## Computed Poisson's ratio, mean nearest-neighbour distance, heat capacity at 300 K and entropy at 298 K for crystals that contain gallium

For each of 6 crystals that contain gallium, the table shows the Poisson's ratio, mean nearest-neighbour distance, heat capacity at 300 K and entropy at 298 K. These are calculated values (PBEsol, VASP 6.6.1).

| crystal | Poisson's ratio | mean nearest-neighbour distance (Å) | isobaric heat capacity at 300 K (J/(K·mol of atoms)) | entropy at 298 K (J/(K·mol of atoms)) |
|---|---|---|---|---|
| GaB2P3 (P3m1) | 0.22 | 2.02 | 18 | 15.9 |
| Ga2HgS4 (I-4) | 0.27 | 2.32 | 23 | 32.2 |
| SrGa2H2 (P-3m1) | 0.15 | 1.86 | 17 | 23.8 |
| AlGaCo2 (Heusler) | 0.29 | 2.45 | 23 | 25.1 |
| Li2GaInTe4 (I-4) | 0.32 | 2.67 | 23 | 40.0 |
| GaInCu2Te4 (I-4) | 0.31 | 2.59 | 24 | 41.9 |

The largest mean nearest-neighbour distance belongs to Li2GaInTe4 (2.67 Å), the smallest mean nearest-neighbour distance to SrGa2H2 (1.86 Å). The order by Poisson's ratio and the order by mean nearest-neighbour distance are identical, with no exceptions.